The table lists transverse speed of sound and Poisson's ratio for 15 crystals of space group Fd-3m, calculated with PET-OMat-S in UPET. The formula alone fixes the mean atomic mass, so no calculation enters that column.

| crystal | transverse speed of sound (km/s) | mean atomic mass (u) | Poisson's ratio |
|---|---|---|---|
| YScN2 | 4.97 | 40 | 0.20 |
| FeRu | 3.15 | 78 | 0.21 |
| RbRu2O6 | 3.91 | 43 | 0.24 |
| NbVC2 | 5.02 | 42 | 0.24 |
| NaBiSe2 | 1.89 | 97 | 0.26 |
| LiSbTe2 | 1.79 | 96 | 0.27 |
| RbOs2S6 | 2.46 | 73 | 0.28 |
| CsOs2S6 | 2.49 | 78 | 0.28 |
| Mn2Re2O7 | 3.18 | 54 | 0.30 |
| CoCu | 2.80 | 61 | 0.32 |
| Zr3N4 | 3.74 | 47 | 0.32 |
| La2V2O7 | 3.41 | 45 | 0.33 |
| NbCrN2 | 3.89 | 43 | 0.34 |
| Al2Si2O7 | 4.68 | 20 | 0.35 |
| FeNiO2 | 2.41 | 37 | 0.40 |

Of all entries, NbVC2 has the highest transverse speed of sound, 5.02 km/s, and LiSbTe2 the lowest, 1.79 km/s. Across the table, transverse speeds of sound and mean atomic masses mostly move in opposite directions. Not every pair follows the rule. The transverse speed of sound of Zr3N4 is higher than that of FeNiO2, 3.74 km/s against 2.41 km/s, yet its mean atomic mass, 47 u, is higher than that of FeNiO2, 37 u. Crystals that contain nitrogen (3 in the table) average 4.20 km/s in transverse speed of sound, against 3.10 km/s for the others.